Calculated mean nearest-neighbour distance and density of states near the Fermi level of films that contain germanium

The table below lists the mean nearest-neighbour distance and density of states near the Fermi level of 8 films that contain germanium, as they were calculated with PBE in CP2K 2026.2.

| crystal | crystal structure | film | mean nearest-neighbour distance (Å) | DOS within 0.2 eV of the Fermi level (states/eV per atom) |
|---|---|---|---|---|
| CoNiSiGe(100) | P2_1 | 9.0 Å | 2.341 | 0.5 |
| NiPdGe(001) | P4/nmm | 12.4 Å | 2.462 | 0.2 |
| NiPdGe2(100) | Pmn2_1 | 3.6 Å | 2.491 | 0.6 |
| PtGe2(100) | Pnnm | 11.7 Å | 2.493 | 0.5 |
| TiTaSiGe(100) | Pmn2_1 | 7.0 Å | 2.527 | 0.8 |
| V2WGe6(001) | C222 | 6.6 Å | 2.569 | 1.2 |
| VW2Si2Ge(110) | – | 9 Å, V at the surface | 2.574 | 0.8 |
| TaGe2(0001) | – | 11 Å, Ge at the surface | 2.613 | 0.7 |

Crystals with a larger mean nearest-neighbour distance tended to have a higher density of states near the Fermi level as well. This did not hold for TaGe2(0001) and V2WGe6(001). The mean nearest-neighbour distance of TaGe2(0001) was larger (2.613 Å against 2.569 Å), while its density of states near the Fermi level was lower (0.7 states/eV per atom against 1.2 states/eV per atom). Among the crystals of the table, V2WGe6(001) had the highest density of states near the Fermi level, at 1.2 states/eV per atom, and NiPdGe(001) the lowest, at 0.2 states/eV per atom. The 3 crystals that contain nickel had a mean density of states near the Fermi level of 0.4 states/eV per atom, the others one of 0.8 states/eV per atom.